## Crystals that contain calcium, calculated minimum direct gaps

For 12 crystals that contain calcium, the minimum direct gaps were calculated with PBEsol using VASP. The results are given below. No calculation is involved in the mean atomic mass, which is determined by the formula.

\begin{tabular}{lrr}
\hline
crystal & mean atomic mass (u) & minimum direct gap (eV) \\
\hline
K2CaSiO4 (I-42m) & 26.3 & 3.819 \\
CaMgTi2O6 (Imm2) & 25.6 & 2.381 \\
Ca3BPO3 (P6\_3/mmc) & 26.3 & 2.465 \\
Ca4CCl4 (I4/mmm) & 34.9 & 0.712 \\
CaTiSiO5 (C2/c) & 24.5 & 3.139 \\
CaLi4N2 (I4\_1/amd) & 13.7 & 1.573 \\
Ca2AuP (Heusler) & 77.0 & 0.397 \\
Sr2CaF6 (Immm) & 36.6 & 6.974 \\
SrCa4O5 (C2/m) & 32.8 & 3.685 \\
SrCaTi2O6 (P4mm) & 31.9 & 2.403 \\
SrCa3Zn2N4 (Amm2) & 39.5 & 0.862 \\
Sr2CaS3 (P-3m1) & 51.9 & 2.808 \\
\hline
\end{tabular}

Within this set, the minimum direct gap does not follow the mean atomic mass in any clear way. The largest minimum direct gap in the table belongs to Sr2CaF6, at 6.974 eV. The smallest minimum direct gap belongs to Ca2AuP, at 0.397 eV.